Calculated shear modulus, transverse speed of sound and band gap for crystals of three elements

We start from a table of 16 crystals of three elements. The columns give the shear modulus, transverse speed of sound and band gap, which were obtained from HSE06 calculations run in VASP.

| crystal | shear modulus (GPa) | transverse speed of sound (km/s) | band gap (eV) |
|---|---|---|---|
| Cs2PtCl6 (Fm-3m) | 5 | 1.18 | 3.598 |
| Cd2TeS (I-42d) | 16 | 1.76 | 1.618 |
| Mg2TeS (Cm) | 16 | 2.25 | 2.805 |
| CdSiSb2 (I-42d) | 27 | 2.28 | 0.938 |
| KTaO3 (R-3) | 36 | 2.50 | 6.116 |
| Mg2SeS (P-4m2) | 19 | 2.66 | 3.837 |
| MgZnS2 (P3m1) | 26 | 2.93 | 3.646 |
| KTaO3 (Cmmm) | 69 | 3.22 | 3.566 |
| Ga2SiS (I-42d) | 40 | 3.24 | 2.135 |
| MgZnO2 (P3m1) | 49 | 3.41 | 3.494 |
| ZrSiS4 (I4_1/amd) | 44 | 3.68 | 2.509 |
| BaZrO3 (cubic perovskite) | 102 | 4.05 | 4.733 |
| MgSiP2 (I-42d) | 38 | 4.08 | 2.003 |
| NaTaO3 (cubic perovskite) | 125 | 4.27 | 3.691 |
| SrTiO3 (cubic perovskite) | 125 | 4.92 | 3.326 |
| Be4SO3 (P-43m) | 122 | 6.57 | 3.991 |

As a rule, shear modulus and transverse speed of sound move together in this table. A higher shear modulus tends to come with a higher transverse speed of sound, though not in every case. An exception appears with KTaO3 (Cmmm) and MgSiP2. Although KTaO3 (Cmmm) has the higher shear modulus (69 GPa against 38 GPa), its transverse speed of sound of 3.22 km/s is lower than the 4.08 km/s of MgSiP2.

CdSiSb2 and Mg2SeS also go against the tendency. The shear modulus of CdSiSb2 is higher (27 GPa versus 19 GPa), and still the transverse speed of sound of CdSiSb2, at 2.28 km/s, is lower than that of Mg2SeS, at 2.66 km/s. If we pick out the 7 crystals that contain oxygen, their mean shear modulus is 90 GPa, compared with 26 GPa for the remaining ones.